Values of maximum atomic spin moment and maximum gap near the Fermi level across point defects in crystals that contain aluminium

For this entry we calculated the maximum atomic spin moment and maximum gap near the Fermi level of 8 point defects in crystals that contain aluminium, using r2SCAN as implemented in the unnamed plane-wave code.

```
crystal     crystal structure                                      defect  max. spin moment of an atom (μB)  max. gap near the Fermi level (eV)
Al5In3N8                   Pm                  Ti-doped, cell of 32 atoms                             0.590                               2.186
Sc2AlInO6                  R3                Al vacancy, cell of 39 atoms                             0.540                               3.787
NbAlO4                   C2/m                  Cd-doped, cell of 36 atoms                             0.375                               3.183
Ba2TaAlO6              P4/mmm                Ta vacancy, cell of 39 atoms                             0.556                               3.101
BaAl2Se2S2               Cccm                   P-doped, cell of 28 atoms                             0.429                               2.276
AlN                  wurtzite    far pair of Na dopants, cell of 48 atoms                             0.584                               2.896
Na7Al3O8                  P-1  Al vacancy (site 3 of 3), cell of 35 atoms                             0.834                               2.027
Al2Ga2SnO8               C2/m                Al vacancy, cell of 38 atoms                             0.633                               2.576
```

If you sort by maximum atomic spin moment, you will see the maximum gap near the Fermi level fall as the maximum atomic spin moment rises for most of the crystals, though not for every one. An exception to watch for is the Ta vacancy in Ba2TaAlO6. Its maximum atomic spin moment of 0.556 μB is above the 0.429 μB of P-doped BaAl2Se2S2, and still its maximum gap near the Fermi level (3.101 eV) is larger than that of P-doped BaAl2Se2S2 (2.276 eV). Ti-doped Al5In3N8 and AlN (far pair of Na dopants) have nearly the same maximum atomic spin moment, 0.590 μB and 0.584 μB, but clearly different values of the maximum gap near the Fermi level, 2.186 eV and 2.896 eV. Of all the entries, the Al vacancy in Na7Al3O8 has the largest maximum atomic spin moment, at 0.834 μB, and Cd-doped NbAlO4 has the smallest, at 0.375 μB.